Computed outward shift of the neighbours, density of states near the Fermi level and maximum shift of a host atom for a set of point defects in crystals that contain molybdenum

The following table gathers calculated values of the outward shift of the neighbours, density of states near the Fermi level and maximum shift of a host atom for 12 point defects in crystals that contain molybdenum. All of them come from PBEsol calculations carried out in the unnamed code.

```
crystal	crystal structure	defect	mean outward shift of neighbours (Å)	DOS within 0.4 eV of the Fermi level (states/eV per atom)	max. shift of a host atom (Å)
Hf2WMoO10	Cm	O vacancy (site 7 of 8), cell of 27 atoms	0.3	0.113	0.4
W2MoSi4Ge2	Fmm2	Ge-on-Si antisite (next to 1 Ge, 3 Mo, 4 Si and 2 W), cell of 27 atoms	0.0	0.173	0.0
NbMoN2	P-6m2	Mo vacancy, cell of 35 atoms	0.1	0.222	0.1
Re3MoO12	P4/mmm	O vacancy (site 1 of 4), cell of 31 atoms	0.2	0.280	0.2
TaWMo2N4	P-6m2	W-on-Mo antisite, cell of 32 atoms	0.0	0.331	0.0
TaMoN2	P-3m1	Mo vacancy (site 1 of 2), cell of 31 atoms	0.0	0.334	0.1
WMo2C3	P-6m2	C vacancy (next to 6 Mo), cell of 23 atoms	0.0	0.351	0.0
HfMoAs2	Imm2	As vacancy (next to 4 Hf and 2 Mo), cell of 35 atoms	0.0	0.357	0.1
TaW5Mo2	Pm	W vacancy (next to 2 Mo, 2 Ta and 4 W), cell of 31 atoms	0.0	0.542	0.1
InMo6As	Pm-3	As-on-In antisite, cell of 32 atoms	-0.1	0.555	0.1
WMoN2	P3m1	N vacancy (next to 1 Mo and 3 W), cell of 35 atoms	-0.1	0.664	0.2
AgMo3	P2/m	Ag-on-Mo antisite (14-fold site), cell of 24 atoms	0.0	0.757	0.1
```

- The density of states near the Fermi level is highest for the Ag-on-Mo antisite in AgMo3 (0.757 states/eV per atom) and lowest for the O vacancy in Hf2WMoO10 (0.113 states/eV per atom).
- Crystals with a higher density of states near the Fermi level mostly show a smaller outward shift of the neighbours, even if a few do not follow this pattern.
- A counterexample is provided by the O vacancy in Re3MoO12 and the Ge-on-Si antisite in W2MoSi4Ge2. With a density of states near the Fermi level of 0.280 states/eV per atom, the O vacancy in Re3MoO12 lies above the Ge-on-Si antisite in W2MoSi4Ge2 at 0.173 states/eV per atom, but its outward shift of the neighbours, at 0.2 Å, is larger than the 0.0 Å found for the Ge-on-Si antisite in W2MoSi4Ge2.
- For the Ag-on-Mo antisite in AgMo3 and the As-on-In antisite in InMo6As, the density of states near the Fermi level values are 0.757 states/eV per atom and 0.555 states/eV per atom, respectively, so the Ag-on-Mo antisite in AgMo3 has the higher density of states near the Fermi level. Its outward shift of the neighbours of 0.0 Å is nevertheless larger than the -0.1 Å of the As-on-In antisite in InMo6As, which again goes against the tendency.